The table lists the calculated density of states near the Fermi level and Fermi velocity of 10 crystals of space group P4/mmm, obtained with PBE in SIESTA 5.4.2. The structures had been relaxed with PBEsol before these calculations. Mean atomic masses are obtained from the formulas alone and are not results of the calculations.

\begin{tabular}{lrrr}
\hline
crystal & DOS within 0.2 eV of the Fermi level (states/eV per atom) & mean Fermi velocity (×10⁵ m/s) & mean atomic mass (u) \\
\hline
HfNbC2 & 0.297 & 7.13 & 73.9 \\
TaW2Mo & 0.375 & 7.94 & 161.1 \\
Al2CoCu & 0.515 & 4.64 & 44.1 \\
TiW3 & 0.680 & 6.06 & 149.8 \\
TiInRu2 & 0.716 & 3.10 & 91.2 \\
LaMnGa2 & 0.758 & 3.25 & 83.3 \\
TiTaRu2 & 0.769 & 3.48 & 107.7 \\
LaMnSi2 & 0.793 & 3.01 & 62.5 \\
TiNi2W & 0.904 & 2.98 & 87.3 \\
TiTaW2 & 1.191 & 4.92 & 149.1 \\
\hline
\end{tabular}

Crystals with a higher Fermi velocity tend to have a lower density of states near the Fermi level. Against this tendency, TiTaW2 has a higher Fermi velocity than TiInRu2 (4.92 ×10⁵ m/s and 3.10 ×10⁵ m/s) and still a higher density of states near the Fermi level (1.191 states/eV per atom and 0.716 states/eV per atom). The 5 crystals that contain titanium have a mean density of states near the Fermi level of 0.852 states/eV per atom, the others one of 0.548 states/eV per atom. In the table, the highest density of states near the Fermi level belongs to TiTaW2 (1.191 states/eV per atom) and the lowest density of states near the Fermi level to HfNbC2 (0.297 states/eV per atom).